The table below lists the outward shift of the neighbours, maximum shift of a host atom, density of states near the Fermi level and defect formation energy of 8 point defects in crystals that contain tungsten. All values were calculated with PBEsol in VASP.

```json
[
  {"crystal": "WMoSi4", "crystal structure": "C2/m", "defect": "Mo-on-W antisite, cell of 36 atoms", "mean outward shift of neighbours (Å)": -0.003, "max. shift of a host atom (Å)": 0.00, "DOS within 0.4 eV of the Fermi level (states/eV per atom)": 0.122, "defect formation energy (eV)": -0.472},
  {"crystal": "NbAl6W", "crystal structure": "Cmmm", "defect": "Al vacancy (site 3 of 3), cell of 31 atoms", "mean outward shift of neighbours (Å)": -0.039, "max. shift of a host atom (Å)": 0.08, "DOS within 0.4 eV of the Fermi level (states/eV per atom)": 0.171, "defect formation energy (eV)": 0.743},
  {"crystal": "HfWSi4Sn2O16", "crystal structure": "P-4m2", "defect": "Hf-on-Si antisite (site 2 of 3), cell of 24 atoms", "mean outward shift of neighbours (Å)": 0.229, "max. shift of a host atom (Å)": 0.67, "DOS within 0.4 eV of the Fermi level (states/eV per atom)": 0.187, "defect formation energy (eV)": -0.495},
  {"crystal": "WSiC2", "crystal structure": "R3m", "defect": "C vacancy (3-fold site), cell of 27 atoms", "mean outward shift of neighbours (Å)": -0.185, "max. shift of a host atom (Å)": 0.49, "DOS within 0.4 eV of the Fermi level (states/eV per atom)": 0.333, "defect formation energy (eV)": 1.174},
  {"crystal": "TaWO4", "crystal structure": "Cmmm", "defect": "W-on-Ta antisite, cell of 24 atoms", "mean outward shift of neighbours (Å)": 0.006, "max. shift of a host atom (Å)": 0.12, "DOS within 0.4 eV of the Fermi level (states/eV per atom)": 0.361, "defect formation energy (eV)": 1.505},
  {"crystal": "Al5NiW2", "crystal structure": "P4/mmm", "defect": "Al-on-W antisite (next to 8 Al and 4 Ni), cell of 32 atoms", "mean outward shift of neighbours (Å)": -0.014, "max. shift of a host atom (Å)": 0.13, "DOS within 0.4 eV of the Fermi level (states/eV per atom)": 0.392, "defect formation energy (eV)": -0.024},
  {"crystal": "TaW6Mo", "crystal structure": "R-3m", "defect": "Mo vacancy, cell of 31 atoms", "mean outward shift of neighbours (Å)": -0.030, "max. shift of a host atom (Å)": 0.04, "DOS within 0.4 eV of the Fermi level (states/eV per atom)": 0.513, "defect formation energy (eV)": 4.174},
  {"crystal": "ZrWSi", "crystal structure": "P-62m", "defect": "Si vacancy (next to 3 W and 6 Zr), cell of 26 atoms", "mean outward shift of neighbours (Å)": 0.029, "max. shift of a host atom (Å)": 0.08, "DOS within 0.4 eV of the Fermi level (states/eV per atom)": 0.741, "defect formation energy (eV)": 3.909}
]
```

As a general tendency, the defect formation energy and the density of states near the Fermi level rise together: crystals whose defect formation energy is higher usually have a higher density of states near the Fermi level. One exception is the C vacancy in WSiC2 compared with the Al-on-W antisite in Al5NiW2: its defect formation energy is higher, 1.174 eV against -0.024 eV, but its density of states near the Fermi level of 0.333 states/eV per atom is lower than the 0.392 states/eV per atom of the Al-on-W antisite in Al5NiW2. At 0.741 states/eV per atom, the density of states near the Fermi level of the Si vacancy in ZrWSi is the highest in this set, while the Mo-on-W antisite in WMoSi4 has the lowest density of states near the Fermi level, 0.122 states/eV per atom.

The defects are neutral, and their energies are for atoms exchanged with the pure elements.